Maximum zone-centre phonon frequency without LO shift, lattice parameter c and mean nearest-neighbour distance across a set of crystals of space group I-42d that contain tellurium

For 12 crystals of space group I-42d that contain tellurium, the table gives maximum zone-centre phonon frequency without LO shift, lattice parameter c and mean nearest-neighbour distance as calculated with PET-MAD-S 1.6 in UPET. Mean atomic masses are taken from the formula and are not results of the calculations.

| crystal | max. phonon at Γ, no LO shift (cm⁻¹) | c (Å) | mean atomic mass (u) | mean nearest-neighbour distance (Å) |
|---|---|---|---|---|
| InAuTe2 | 162.8 | 12.87 | 142 | 2.767 |
| AgInTe2 | 159.4 | 12.79 | 119 | 2.802 |
| TlCuTe2 | 177.1 | 12.62 | 131 | 2.659 |
| YCuTe2 | 178.4 | 12.60 | 102 | 2.704 |
| InCuTe2 | 173.3 | 12.49 | 108 | 2.644 |
| ScCuTe2 | 236.3 | 12.44 | 91 | 2.655 |
| GaAuTe2 | 196.7 | 12.16 | 130 | 2.672 |
| AlAuTe2 | 307.6 | 12.13 | 120 | 2.663 |
| AlAgTe2 | 307.2 | 12.06 | 98 | 2.674 |
| Ga2GeTe | 294.9 | 11.93 | 85 | 2.509 |
| Cu2TeS | 321.0 | 10.95 | 72 | 2.313 |
| NaAlTe2 | 329.7 | 10.61 | 76 | 2.745 |

A tendency is clear: where the maximum zone-centre phonon frequency without LO shift is higher, the lattice parameter c is mostly smaller. Against the trend, the lattice parameter c of AlAuTe2 (12.13 Å) is larger than that of Ga2GeTe (11.93 Å), even though the maximum zone-centre phonon frequency without LO shift of AlAuTe2 is higher, 307.6 cm⁻¹ against 294.9 cm⁻¹.

With 12.87 Å, InAuTe2 has the largest lattice parameter c in the table, while NaAlTe2 has the smallest, 10.61 Å. Step by step down the group, the lattice parameter c goes up: AlAuTe2 12.13 Å, GaAuTe2 12.16 Å, InAuTe2 12.87 Å.